## Distance to the site's neighbours and substitution energy for a set of gold-doped crystals

Calculations with PET-OMat-S, carried out in UPET, provide the distance to the site's neighbours and substitution energy of the 16 gold-doped crystals listed in the table below.

```
crystal,crystal structure,defect,mean distance to neighbours (Å),substitution energy (eV)
GeO2,P4_2/mnm,"Au-doped, cell of 24 atoms",2.039,6.196
Mg2ZnO3,P2/m,"Au-doped, cell of 48 atoms",2.321,4.869
ZnCdSi2As4,I-4,"Au-doped, cell of 64 atoms",2.552,0.802
PtIrMo6,Pm-3,"Au-doped, cell of 32 atoms",2.825,1.070
Mg14ZnGa,Amm2,"Au-doped, cell of 32 atoms",3.056,-1.252
Co2NiRuSi8,P4/mmm,"Au-doped, cell of 24 atoms",2.546,1.619
In7Pd3,Im-3m,"Au-doped, cell of 40 atoms",2.906,0.542
Zr2Cu,I4/mmm,"Au-doped, cell of 27 atoms",3.027,-0.814
Pd6Si2Ge,P-62m,"Au-doped, cell of 27 atoms",2.821,0.841
Ag,fcc,"Au-doped, cell of 27 atoms",2.937,-0.228
Zn2In2CdO6,R3m,"Au-doped, cell of 44 atoms",2.214,4.119
Al2CuAg,P4mm,"Au-doped, cell of 32 atoms",2.828,-0.454
Al2CdSe4,I-4,"Au-doped, cell of 35 atoms",2.645,1.705
Al3NiCu,P-3m1,"Au-doped, cell of 30 atoms",2.686,-0.173
Cu3Pt,Cu3Au type,"Au-doped, cell of 32 atoms",2.696,0.278
Li2GaRh,F-43m,"Au-doped, cell of 32 atoms",2.677,-0.133
```

The distance to the site's neighbours ranges from 2.039 Å for Au-doped GeO2 to 3.056 Å for Au-doped Mg14ZnGa. A tendency can be observed for the distance to the site's neighbours to be smaller in crystals whose substitution energy is higher, though not without exceptions. Compared with Au-doped Li2GaRh, Au-doped PtIrMo6 has the higher substitution energy (1.070 eV against -0.133 eV) and nevertheless the larger distance to the site's neighbours (2.825 Å against 2.677 Å), contrary to the tendency. Another case of this kind concerns Au-doped In7Pd3 and Au-doped Al3NiCu. Of the two, Au-doped In7Pd3 has the higher substitution energy, 0.542 eV as opposed to -0.173 eV, whereas its distance to the site's neighbours is larger: 2.906 Å against 2.686 Å for Au-doped Al3NiCu. A mean distance to the site's neighbours of 2.191 Å is found for the 3 crystals that contain oxygen, compared with 2.785 Å for the rest of the table.